This table gives calculated values of the Debye temperature and bulk modulus for 11 crystals of space group Cm. All calculations were carried out with PET-OMat-S+D3(BJ) in UPET 0.3.1.

```json
[
  {"crystal": "AlGa2In2AsP4", "elastic Debye temperature (K)": 348.3, "bulk modulus (GPa)": 72.03},
  {"crystal": "AlIn4AsP4", "elastic Debye temperature (K)": 302.3, "bulk modulus (GPa)": 66.05},
  {"crystal": "AlGaInAs3", "elastic Debye temperature (K)": 292.5, "bulk modulus (GPa)": 63.24},
  {"crystal": "BeCd5SeS5", "elastic Debye temperature (K)": 230.4, "bulk modulus (GPa)": 59.95},
  {"crystal": "Zn3HgSe4", "elastic Debye temperature (K)": 218.7, "bulk modulus (GPa)": 57.56},
  {"crystal": "MgMnSe2", "elastic Debye temperature (K)": 211.7, "bulk modulus (GPa)": 51.10},
  {"crystal": "Cd4HgTeSe4", "elastic Debye temperature (K)": 159.1, "bulk modulus (GPa)": 46.86},
  {"crystal": "Zn2Hg3Te4Se", "elastic Debye temperature (K)": 159.8, "bulk modulus (GPa)": 43.83},
  {"crystal": "Cd3HgTe3Se", "elastic Debye temperature (K)": 146.0, "bulk modulus (GPa)": 40.53},
  {"crystal": "Mg5PbTe2Se4", "elastic Debye temperature (K)": 167.5, "bulk modulus (GPa)": 34.97},
  {"crystal": "K2Na2H4SeS3", "elastic Debye temperature (K)": 206.1, "bulk modulus (GPa)": 18.02}
]
```

Of the crystals in the table, AlGa2In2AsP4 has the highest Debye temperature (348.3 K) and Cd3HgTe3Se the lowest Debye temperature (146.0 K). As the bulk modulus becomes higher, the Debye temperature mostly becomes higher too, with some exceptions. Cd4HgTeSe4 and K2Na2H4SeS3 go against this tendency. The bulk modulus is higher for Cd4HgTeSe4 (46.86 GPa) than for K2Na2H4SeS3 (18.02 GPa), whereas the Debye temperature of Cd4HgTeSe4, 159.1 K, is lower than that of K2Na2H4SeS3, 206.1 K.